Here we list band gap and lattice parameter a for 6 crystals of space group I-4. The calculations used MS-PBEl and were run in VASP.

| crystal | band gap (eV) | a (Å) |
|---|---|---|
| AgPbBO4 | 0.00 | 5.3012 |
| AgSnBO4 | 0.81 | 5.1538 |
| HfGe5N8 | 1.62 | 6.9605 |
| AgGeBO4 | 1.98 | 4.9103 |
| YScV2O8 | 2.74 | 4.9905 |
| AgSiBO4 | 2.84 | 4.7971 |

In most cases, the lattice parameter a is smaller where the band gap is larger. This is a tendency, not a rule. The trend does not hold for HfGe5N8 and AgPbBO4. Band gap: 1.62 eV for HfGe5N8, 0.00 eV for AgPbBO4. Lattice parameter a: 6.9605 Å for HfGe5N8, 5.3012 Å for AgPbBO4. So HfGe5N8 has the larger band gap, but its lattice parameter a is larger.